### Overview of the calculated mean nearest-neighbour distance and density of crystals that contain antimony

For 13 crystals that contain antimony, the mean nearest-neighbour distance and density were calculated with PET-OMat-S. The calculations were performed with UPET 0.3.1, and the results are collected in the table. The mean atomic mass is given for reference and is derived from the chemical formula alone.

```
crystal          structure  mean nearest-neighbour distance (Å)  density (g/cm³)  mean atomic mass (u)
HoPtSb        half-Heusler                                 2.86             11.2                160.59
Ni4Sn2BiSb          I4/mmm                                 2.61              9.0                100.37
GeSnSb4Te8            P2/m                                 3.02              6.5                121.37
LiSb3O8             P2_1/c                                 2.00              5.9                 41.68
FeSbO3                 R3m                                 1.97              5.4                 45.12
In2B2SbAs2P           Pmm2                                 2.29              5.4                 69.23
GaIn7Sb7P               Cm                                 2.76              5.3                109.80
AlIn2BSb2As2          Cmm2                                 2.40              5.2                 82.60
AlGa2InSb4             R3m                                 2.71              5.0                 96.04
AlIn2Sb2As            Imm2                                 2.65              5.0                 95.84
Al2GaSbN4             P3m1                                 1.96              4.9                 37.68
AlGa3SbAs3             R3m                                 2.52              4.8                 72.83
KZnSb               P6_3mc                                 2.95              3.4                 75.41
```

The mean nearest-neighbour distance ranges from 1.96 Å for Al2GaSbN4 to 3.02 Å for GeSnSb4Te8. The mean nearest-neighbour distances and mean atomic masses in the table are broadly correlated: crystals with a larger mean nearest-neighbour distance mostly show a higher mean atomic mass. This trend is not followed by KZnSb and Ni4Sn2BiSb. For KZnSb, the mean nearest-neighbour distance is 2.95 Å and the mean atomic mass is 75.41 u, while for Ni4Sn2BiSb they are 2.61 Å and 100.37 u. Thus the mean nearest-neighbour distance of KZnSb is larger, but its mean atomic mass is lower.